Lattice parameter c and lattice parameter b of crystals of space group Pnnm

We calculate the lattice parameter c and lattice parameter b of 6 crystals of space group Pnnm with PET-OMAD-S+D3(BJ), running UPET, and collect the results in this table. The calculations do not produce the mean atomic mass. We compute it from the formula.

\begin{tabular}{lrrr}
\hline
crystal & c (Å) & b (Å) & mean atomic mass (u) \\
\hline
FeS2 & 3.315 & 5.2888 & 40 \\
RuS2 & 3.537 & 5.5387 & 55 \\
FeAs2 & 2.808 & 5.8605 & 69 \\
RuAs2 & 2.920 & 6.1265 & 84 \\
OsS2 & 3.586 & 5.5667 & 85 \\
OsAs2 & 2.966 & 6.1487 & 113 \\
\hline
\end{tabular}

- OsAs2 has the largest lattice parameter b in the table, at 6.1487 Å, and FeS2 has the smallest, at 5.2888 Å.
- The data show a tendency for the lattice parameter b to follow the mean atomic mass, so crystals with a higher mean atomic mass mostly show a larger lattice parameter b.
- Compare OsS2 with FeAs2: OsS2 has a higher mean atomic mass (85 u against 69 u), and still its lattice parameter b is smaller (5.5667 Å against 5.8605 Å).